### Table of density and volume per atom for crystals of two elements

PBE calculations in VASP give the density and volume per atom of the 13 crystals of two elements listed here. The mean atomic mass needs no calculation beyond the formula.

```
crystal,structure,density (g/cm³),mean atomic mass (u),volume per atom (Å³)
PbTe,P4mm,8.652,167.40,32.1
TaI3,ReO3 type,5.332,140.41,43.7
RbY2,fluorite,3.244,87.76,44.9
SnC4,P-3m1,3.020,33.35,18.3
Mg3C,P6_3/mcm,1.917,21.23,18.4
SiO,P4/mmm,3.286,22.04,11.1
Cd3O2,Im-3m,3.750,73.85,32.7
TlB,Fd-3m,8.996,107.59,19.9
Hf2Ge3,P-3m1,8.989,114.97,21.2
Zr2H3,P6/mmm,3.704,37.09,16.6
Te2O,Pn-3m,6.377,90.40,23.5
Si7P,Cmm2,2.371,28.45,19.9
Rb4P,P4/mmm,2.051,74.57,60.4
```

As a rule, where the density is higher, the mean atomic mass is higher too. One exception is SiO. Its density is higher than that of Rb4P, 3.286 g/cm³ against 2.051 g/cm³, but its mean atomic mass is lower, 22.04 u against 74.57 u. With more room per atom (60.4 Å³ against 11.1 Å³), Rb4P ends up less dense than SiO, even though its atoms are heavier. The tendency also fails for Cd3O2 and RbY2: with 3.750 g/cm³ against 3.244 g/cm³, Cd3O2 has a higher density, while its mean atomic mass of 73.85 u is lower than RbY2's 87.76 u. Density equals mean atomic mass divided by volume per atom. The atoms of RbY2 are heavier than those of Cd3O2, but the volume per atom is larger still (44.9 Å³ against 32.7 Å³), so RbY2 is less dense. TlB has the highest density, 8.996 g/cm³, and Mg3C the lowest, 1.917 g/cm³.

PBE usually gives volumes slightly larger than measured, and so densities slightly too low.